### A comparison of minimum direct gaps across crystals that contain aluminium

Here we consider 7 crystals that contain aluminium and report their minimum direct gaps, which were calculated at the LDA level with PySCF 2.15.1. The geometries were taken from an earlier relaxation with PBEsol. Unlike the other columns, the mean atomic mass is fixed by the formula and needs no calculation.

\begin{tabular}{lrr}
\hline
crystal & minimum direct gap (eV) & mean atomic mass (u) \\
\hline
LaYAl2O6 (R32) & 4.606 & 37.8 \\
AlN (zinc blende) & 4.326 & 20.5 \\
AlP (zinc blende) & 3.059 & 29.0 \\
AlAs (zinc blende) & 1.883 & 51.0 \\
AlSb (zinc blende) & 1.556 & 74.4 \\
Al3GaAs2P2 (P-4m2) & 1.454 & 45.3 \\
Al2In3P5 (R3m) & 1.038 & 55.3 \\
\hline
\end{tabular}

The minimum direct gap ranges from 1.038 eV for Al2In3P5 to 4.606 eV for LaYAl2O6. Crystals with a higher mean atomic mass tend to have a smaller minimum direct gap. An example of an exception is provided by LaYAl2O6 and AlN. The mean atomic mass is higher for LaYAl2O6 (37.8 u) than for AlN (20.5 u), but the minimum direct gap is larger for LaYAl2O6, at 4.606 eV against 4.326 eV. When one element is replaced by the next down its group of the periodic table, the minimum direct gap falls at each step: AlN 4.326 eV, AlP 3.059 eV, AlAs 1.883 eV, AlSb 1.556 eV. The 3 crystals that contain phosphorus have a mean minimum direct gap of 1.850 eV, compared with 3.093 eV for the rest.